**Computed layer spacing and minimum direct gap for sheets that contain tin**

This table collects the layer spacing and minimum direct gap of 10 sheets that contain tin. Each value was calculated in the unnamed code with r2SCAN+D3(BJ).

```
crystal         form  layer spacing (Å)  minimum direct gap (eV)
ZnSn2O3     2 layers             4.7697                    1.872
ZnSn3O4     3 layers             4.6404                    1.871
ZrHfSn2S8   2 layers             5.9527                    1.850
GeSnS4      3 layers             5.5544                    1.828
PtSn2Se2S4  2 layers             5.8962                    1.584
Sn3Se4S2    2 layers             6.1817                    1.330
ZrSnS4      2 layers             5.9260                    1.246
Sn4Se5S3    3 layers             6.1560                    1.153
Sn2SeS3     4 layers             6.0512                    1.135
GeSn2Se5S   2 layers             6.1884                    0.695
```

Among these crystals, ZnSn2O3 has the largest minimum direct gap, at 1.872 eV, and GeSn2Se5S the smallest, at 0.695 eV. In general, a larger minimum direct gap goes with a smaller layer spacing, although the trend is not strict. The trend does not hold for ZrHfSn2S8 and PtSn2Se2S4. Although the minimum direct gap of ZrHfSn2S8 is larger, at 1.850 eV compared with 1.584 eV, its layer spacing is larger: 5.9527 Å against 5.8962 Å. The mean minimum direct gap is 1.179 eV among the 5 crystals that contain selenium and 1.733 eV among the others.